## Table of effective electron mass, band gap and lattice parameter a for crystals of space group R-3c

The table lists the effective electron mass, band gap and lattice parameter a of 8 crystals of space group R-3c, calculated with MS2 in VASP. Unlike the other columns, the mean atomic mass follows directly from the formula.

```
crystal,electron mass (mₑ),band gap (eV),mean atomic mass (u),a (Å)
LaYO3,1.12,4.7,55.16,6.03
Sc2O3,1.72,4.6,27.58,5.36
Y2O3,0.49,4.7,45.16,5.77
Ga2O3,0.22,3.0,37.49,4.98
In2O3,0.16,1.4,55.53,5.52
LaScO3,1.16,4.6,46.37,5.77
Al2O3,0.38,6.7,20.39,4.76
LaLuO3,4.18,4.2,72.38,5.94
```

In most cases, a crystal with a larger lattice parameter a also has a higher mean atomic mass. Y2O3 runs against this: its lattice parameter a is larger than that of In2O3 (5.77 Å against 5.52 Å), yet its mean atomic mass is lower (45.16 u against 55.53 u). A mean lattice parameter a of 5.91 Å holds for the 3 crystals that contain lanthanum, and one of 5.28 Å for the others.